### Debye temperature and maximum zone-centre phonon frequency without LO shift for crystals that contain silicon

This section collects Debye temperature and maximum zone-centre phonon frequency without LO shift for 8 crystals that contain silicon. All values are my own PBE results from Quantum ESPRESSO 7.5.

\begin{tabular}{lrr}
\hline
crystal & elastic Debye temperature (K) & max. phonon at Γ, no LO shift (cm⁻¹) \\
\hline
Ba2Si (antifluorite) & 162.2 & 156.0 \\
K2SiF6 (Fm-3m) & 249.2 & 696.9 \\
Si3Sn5 (P-43m) & 267.2 & 314.3 \\
ZrIrSi3 (I4mm) & 280.9 & 464.3 \\
SrSi2 (CdI2 type) & 363.5 & 402.2 \\
TiNiSi (half-Heusler) & 577.2 & 328.4 \\
TiSiC2 (P6\_3mc) & 675.9 & 782.7 \\
SiC7 (P-43m) & 1714.6 & 1213.2 \\
\hline
\end{tabular}

As a rule, a higher Debye temperature goes with a higher maximum zone-centre phonon frequency without LO shift in this table, with some exceptions. TiNiSi and K2SiF6 go against this: TiNiSi has the higher Debye temperature of the two (577.2 K against 249.2 K), yet its maximum zone-centre phonon frequency without LO shift is lower (328.4 cm⁻¹ against 696.9 cm⁻¹).